## Density and lattice parameter a of crystals of space group P6/mmm that contain nickel

The table below lists the density and lattice parameter a of 11 crystals of space group P6/mmm that contain nickel, calculated with r2SCAN in the unnamed plane-wave code.

| crystal | density (g/cm³) | a (Å) |
|---|---|---|
| InNi3Sn2 | 8.60 | 5.28 |
| InNi | 8.46 | 5.22 |
| In2Ni3Au | 10.05 | 5.14 |
| In2Ni3Ag | 8.52 | 5.17 |
| Ni6MoSi6 | 6.81 | 4.82 |
| ThNi2H2 | 10.33 | 4.32 |
| NiGe | 7.84 | 4.96 |
| In2Ni3Sn | 8.55 | 5.17 |
| In2Ni3Sb | 8.57 | 5.18 |
| Ni3Sn2Sb | 8.65 | 5.29 |
| ThNi2 | 10.68 | 4.07 |

The largest lattice parameter a in the table, 5.29 Å, is found for Ni3Sn2Sb. At the other end, ThNi2 has the smallest lattice parameter a, 4.07 Å. Across the table, the lattice parameter a does not follow the density in any obvious way. Averaged over the 6 crystals that contain indium, the lattice parameter a is 5.19 Å. For the remaining crystals the mean is 4.69 Å.